# Point defects in crystals that contain silicon: gap between filled and empty levels and maximum atomic spin moment

Below are the gap between filled and empty levels and maximum atomic spin moment of 7 point defects in crystals that contain silicon, each obtained from a PBE+D3(BJ) calculation in Quantum ESPRESSO 7.5. Geometries come from an earlier relaxation with PBE.

| crystal | crystal structure | defect | gap between filled and empty levels (eV) | max. spin moment of an atom (μB) |
|---|---|---|---|---|
| Si3N4 | P6_3/m | C-doped, cell of 42 atoms | 1.0 | 0.38 |
| SiC | P6_3mc | 16.7% Sb | 0.4 | 0.40 |
| SiGeO4 | I-4 | Sb-doped, cell of 30 atoms | 0.2 | 0.12 |
| Si5GeN8 | Pm | 12.5% O | 0.3 | 0.19 |
| Si3Ge3N8 | R3 | C-doped, cell of 28 atoms | 1.1 | 0.42 |
| Si2GeN4 | I-42d | N interstitial, cell of 29 atoms | 0.3 | 0.22 |
| SiO2 | P6_322 | Cu interstitial, cell of 37 atoms | 0.5 | 0.42 |

The largest gap between filled and empty levels belongs to C-doped Si3Ge3N8, at 1.1 eV. The smallest gap between filled and empty levels belongs to Sb-doped SiGeO4, at 0.2 eV. Where the gap between filled and empty levels is larger, the maximum atomic spin moment is usually larger too. Compare C-doped Si3N4 and SiC with 16.7% Sb: gap between filled and empty levels 1.0 eV against 0.4 eV, maximum atomic spin moment 0.38 μB against 0.40 μB. Despite the larger gap between filled and empty levels, C-doped Si3N4 has the smaller maximum atomic spin moment. Mean gap between filled and empty levels: 0.7 eV for the 4 crystals that contain nitrogen, 0.4 eV for the rest.